Crystals of two elements: elastic constant C44 and Poisson's ratio

The table below lists the elastic constant C44 and Poisson's ratio of 7 crystals of two elements. I calculated all values with PET-OMAD-S in UPET 0.3.1.

| crystal | structure | C44 (GPa) | Poisson's ratio |
|---|---|---|---|
| TaW7 | Pm-3 | 94.5 | 0.31 |
| TiRu | CsCl type | 82.7 | 0.29 |
| V3Au | Pm-3n | 51.8 | 0.34 |
| SrSi2 | R-3m | 40.8 | 0.21 |
| Ca5Bi3 | P6_3/mcm | 20.4 | 0.21 |
| Ru3Mo2 | P3m1 | 12.4 | 0.44 |
| RbN2 | I4/mmm | 3.3 | 0.27 |

In this table, Poisson's ratio and elastic constant C44 are not related in any clear way.